Calculated formation energy and mean nearest-neighbour distance for crystals that contain strontium

Here are 11 crystals that contain strontium, and for each one we've got the formation energy and mean nearest-neighbour distance, computed with SevenNet-l3i5 using SevenNet 0.13.0.

```
crystal	structure	formation energy (eV/atom)	mean nearest-neighbour distance (Å)
Sr2LiLaTi4O12	I4/mmm	-3.07	2.1157
BaSrTi2O6	Fm-3m	-3.11	2.1609
SrSnO3	I4/mcm	-2.21	2.1888
SrCaNb2O6	P4/mmm	-2.70	2.2019
SrCaHfNbO6	F-43m	-2.97	2.2105
SrPdO2	P4/mmm	-1.60	2.2205
SrCa2Zr3O9	P4/mmm	-3.10	2.2548
Sr4PtO6	R-3c	-2.24	2.2742
SrAg4Sb2	R-3m	-0.32	2.9186
SrMg2Sb2	P-3m1	-0.74	2.9981
Na2SrCdSb2	Pmc2_1	-0.63	3.1029
```

The highest formation energy in the table belongs to SrAg4Sb2, at -0.32 eV/atom, and the lowest to BaSrTi2O6, at -3.11 eV/atom. Roughly speaking, crystals with a higher formation energy tend to have a larger mean nearest-neighbour distance too. One exception is SrSnO3 against SrCa2Zr3O9: SrSnO3 has the higher formation energy (-2.21 eV/atom versus -3.10 eV/atom), but its mean nearest-neighbour distance is smaller, 2.1888 Å versus 2.2548 Å. Compare SrPdO2 with Sr4PtO6 as well: SrPdO2 has a higher formation energy, -1.60 eV/atom against -2.24 eV/atom, and still its mean nearest-neighbour distance of 2.2205 Å is smaller than the 2.2742 Å we get for Sr4PtO6.